This log entry collects the volume per atom and density of 12 crystals of space group Cmmm, calculated at the PET-OMAD-S level in UPET. The column for mean atomic mass is fixed by each formula and was not calculated.

```
crystal    mean atomic mass (u)  volume per atom (Å³)  density (g/cm³)
PtIr3                     192.9                  14.2             22.5
WMo                       139.9                  15.5             15.0
TaWAs4                    110.7                  16.1             11.4
CuRu                       82.3                  12.8             10.7
W3H8                       50.9                   8.1             10.4
NbRuW2O8                   57.5                  11.0              8.6
Nb5Ga13                    76.2                  15.7              8.1
V3Mn                       51.9                  12.2              7.1
TaNb3O8                    49.0                  11.7              7.0
ScTaO4                     48.3                  11.8              6.8
SrCaPd4P4                  67.7                  16.7              6.7
Mg3ZnS4                    33.3                  17.0              3.3
```

There is a general tendency for a higher mean atomic mass to come with a higher density. Compared with W3H8, SrCaPd4P4 has a higher mean atomic mass, 67.7 u against 50.9 u, and nevertheless a lower density, 6.7 g/cm³ against 10.4 g/cm³. Although the atoms of SrCaPd4P4 are heavier than those of W3H8, SrCaPd4P4 is the less dense of the two. Its volume per atom of 16.7 Å³ against 8.1 Å³ accounts for this. At the top of the range sits PtIr3, with a density of 22.5 g/cm³. Mg3ZnS4 is at the bottom with 3.3 g/cm³.